# Distance to the site's neighbours, maximum atomic spin moment, maximum gap near the Fermi level and change in volume per atom of point defects in crystals that contain hafnium, calculated values

The following table gives distance to the site's neighbours, maximum atomic spin moment, maximum gap near the Fermi level and change in volume per atom for 10 point defects in crystals that contain hafnium. The values were obtained from PBEsol calculations performed with the unnamed plane-wave code.

```
crystal	crystal structure	defect	mean distance to neighbours (Å)	max. spin moment of an atom (μB)	max. gap near the Fermi level (eV)	change in volume (%)
HfTiO4	P2/c	16.7% Bi	2.1805	0.115	1.3	3.8
ZrHf2TiO8	P-42m	La-doped, cell of 48 atoms	2.4136	0.058	3.3	2.9
ZrHfO4	P-4m2	12.5% Bi	2.1896	0.122	2.9	1.6
HfGe2N4	Cc	C-doped, cell of 28 atoms	1.9549	0.317	1.0	1.0
La2MgHfO6	P2_1/c	8.33% N	2.3148	0.621	3.2	0.9
ThHf2O6	P-31m	2.78% N	2.2264	0.593	3.2	0.3
Hf3N2O3	Cmcm	Nb-doped, cell of 32 atoms	2.0942	0.390	2.6	-0.4
HfO2	Pca2_1	Nb-doped, cell of 24 atoms	2.1150	0.423	3.2	-0.6
HfTi3O8	Amm2	6.25% F	1.9706	0.283	2.9	-2.8
Zr2HfTiO8	C222	25% V	1.9603	0.706	2.2	-2.8
```

The largest maximum atomic spin moment in the table belongs to Zr2HfTiO8 with 25% V (0.706 μB). The smallest belongs to La-doped ZrHf2TiO8 (0.058 μB). A larger change in volume per atom is, for the most part, accompanied by a smaller maximum atomic spin moment. The tendency does not hold for La2MgHfO6 with 8.33% N and HfTi3O8 with 6.25% F. Although La2MgHfO6 with 8.33% N has a larger change in volume per atom (0.9 %, against -2.8 % for HfTi3O8 with 6.25% F), its maximum atomic spin moment of 0.621 μB is larger than the 0.283 μB of HfTi3O8 with 6.25% F.